# Table of change in volume per atom and distance to the site's neighbours for point defects in crystals that contain nitrogen

The table lists the change in volume per atom and distance to the site's neighbours of 9 point defects in crystals that contain nitrogen. All values were calculated with r2SCAN+D3(BJ) in GPAW.

| crystal | crystal structure | defect | change in volume (%) | mean distance to neighbours (Å) |
|---|---|---|---|---|
| B2PN | P-4m2 | 25% Si | 12.3 | 2.041 |
| Si2Ge3SnN8 | Imm2 | Bi-doped, cell of 28 atoms | 6.6 | 2.229 |
| B4PN3 | Cm | Si-doped, cell of 32 atoms | 5.0 | 1.899 |
| Al2PN | R3m | Si-doped, cell of 28 atoms | 4.4 | 2.371 |
| AlN | wurtzite | 25% C, −0.5% biaxial strain in the (0001) plane | 4.3 | 1.993 |
| Ga3AlN4 | Pm | 25% C | 3.7 | 2.012 |
| GaIn7N8 | P3m1 | 14.3% Pb | 2.8 | 2.268 |
| AlGaAsN | P3m1 | 25% Mg | 1.6 | 2.084 |
| InAlN2 | P3m1 | 16.7% Cd | -0.2 | 2.214 |

The change in volume per atom ranges from -0.2 % for InAlN2 with 16.7% Cd to 12.3 % for B2PN with 25% Si. The distance to the site's neighbours does not follow the change in volume per atom in any clear way in this table. The 3 crystals that contain phosphorus have a mean change in volume per atom of 7.2 %. For the others, the mean is 3.1 %.